## Computed substitution energy, distance to the site's neighbours and change in volume per atom for a set of point defects in crystals that contain silicon

Below are 8 point defects in crystals that contain silicon. For each one, SevenNet calculations at the SevenNet-0 level give the substitution energy, distance to the site's neighbours and change in volume per atom shown.

\begin{tabular}{lrrrrr}
\hline
crystal & crystal structure & defect & substitution energy (eV) & mean distance to neighbours (Å) & change in volume (\%) \\
\hline
Si5GeN8 & R-3m & In-doped, cell of 56 atoms & 3.9 & 2.0738 & 2.916 \\
HfSiO4 & F-43m & Bi-doped, cell of 24 atoms & 8.2 & 2.1489 & -1.555 \\
Si2GeSnO8 & Pm & Bi-doped, cell of 48 atoms & 3.4 & 2.1520 & 1.470 \\
Si9Ge & R3m & B-doped, cell of 30 atoms & 0.8 & 2.1568 & -2.358 \\
Co2NiSi6 & P-3m1 & Sb-doped, cell of 36 atoms & 0.9 & 2.4467 & 2.252 \\
Pt2Si & Fmmm & Ni-doped, +1.2\% biaxial strain in the (110) plane, cell of 24 atoms & 0.3 & 2.6732 & -0.818 \\
HfTiW2Si4 & Pm & Ge-doped, cell of 32 atoms & 0.4 & 2.6828 & 0.560 \\
Ca4SiGe & P4/mmm & P-doped, cell of 24 atoms & -1.1 & 3.0470 & -1.511 \\
\hline
\end{tabular}

As the substitution energy rises, the distance to the site's neighbours tends to fall. Compare Bi-doped HfSiO4 and In-doped Si5GeN8: the substitution energy is 8.2 eV for Bi-doped HfSiO4 and 3.9 eV for In-doped Si5GeN8, while the distance to the site's neighbours is 2.1489 Å and 2.0738 Å. So Bi-doped HfSiO4 has the higher substitution energy but a larger distance to the site's neighbours. Bi-doped HfSiO4 has the highest substitution energy in the table, 8.2 eV, and P-doped Ca4SiGe has the lowest, -1.1 eV. The defect energies assume neutral defects and atoms exchanged with the pure elements.